### Values of maximum zone-centre phonon frequency without LO shift and lattice parameter a for crystals of space group Pbam that contain oxygen

We calculated maximum zone-centre phonon frequency without LO shift and lattice parameter a for 6 crystals of space group Pbam that contain oxygen. The method was r2SCAN and the program was the unnamed code. The results are collected in the table below. Unlike the other columns, the mean atomic mass was not computed. It is simply read off from the formula.

```
crystal  mean atomic mass (u)  max. phonon at Γ, no LO shift (cm⁻¹)  a (Å)
Pb3O4                      98                                515.98   6.95
HfCd2O4                    67                                655.59   5.53
Cd2SnO4                    58                                611.53   5.59
Nb2O5                      38                                991.47   5.49
Ca2SnO4                    38                                623.54   5.74
Mg2SnO4                    33                                703.93   5.15
```

The lattice parameter a is largest for Pb3O4 (6.95 Å) and smallest for Mg2SnO4 (5.15 Å). The lattice parameter a and the maximum zone-centre phonon frequency without LO shift tend to move in opposite directions. A crystal with a larger lattice parameter a usually has a lower maximum zone-centre phonon frequency without LO shift. Nb2O5 and Mg2SnO4 go against this tendency. Nb2O5 has the larger lattice parameter a of the two (5.49 Å and 5.15 Å), but its maximum zone-centre phonon frequency without LO shift of 991.47 cm⁻¹ is higher than that of Mg2SnO4, which is 703.93 cm⁻¹. The lattice parameter a alone does not fix the maximum zone-centre phonon frequency without LO shift. HfCd2O4 and Nb2O5 have a similar lattice parameter a, 5.53 Å and 5.49 Å, and still a clearly different maximum zone-centre phonon frequency without LO shift, 655.59 cm⁻¹ and 991.47 cm⁻¹.